# Mean nearest-neighbour distance and density of states near the Fermi level of crystals that contain tin

The table lists the calculated mean nearest-neighbour distance and density of states near the Fermi level of 13 crystals that contain tin, obtained with PBEsol in SIESTA 5.4.2.

\begin{tabular}{lrrr}
\hline
crystal & structure & mean nearest-neighbour distance (Å) & DOS within 0.2 eV of the Fermi level (states/eV per atom) \\
\hline
Ba3Al2Sn2 & Immm & 3.064 & 0.356 \\
ZrSn2 & Fddd & 2.963 & 0.360 \\
InPtSn & half-Heusler & 2.788 & 0.312 \\
Li4Au2SnPb & R3m & 2.788 & 0.246 \\
Ti3Sn & Pm-3n & 2.675 & 1.650 \\
CoPdSn2 & P-3m1 & 2.610 & 0.597 \\
SiGeSn2 & P3m1 & 2.590 & 0.238 \\
CuAuSn & R-3m & 2.575 & 0.348 \\
Ni2CuSn & F-43m & 2.567 & 0.561 \\
Ti2GeSnS6 & P4/mmm & 2.524 & 0.365 \\
Sn6O & P-31m & 2.474 & 0.528 \\
GeSn2C & P3m1 & 2.340 & 0.204 \\
SnGeSiC & P3m1 & 2.115 & 0.059 \\
\hline
\end{tabular}

Of the crystals listed, Ti3Sn has the highest density of states near the Fermi level (1.650 states/eV per atom) and SnGeSiC the lowest density of states near the Fermi level (0.059 states/eV per atom). No consistent connection between mean nearest-neighbour distance and density of states near the Fermi level appears in the table. Some of these crystals exist only on paper, and calculations of this kind cannot show whether all of them can be made.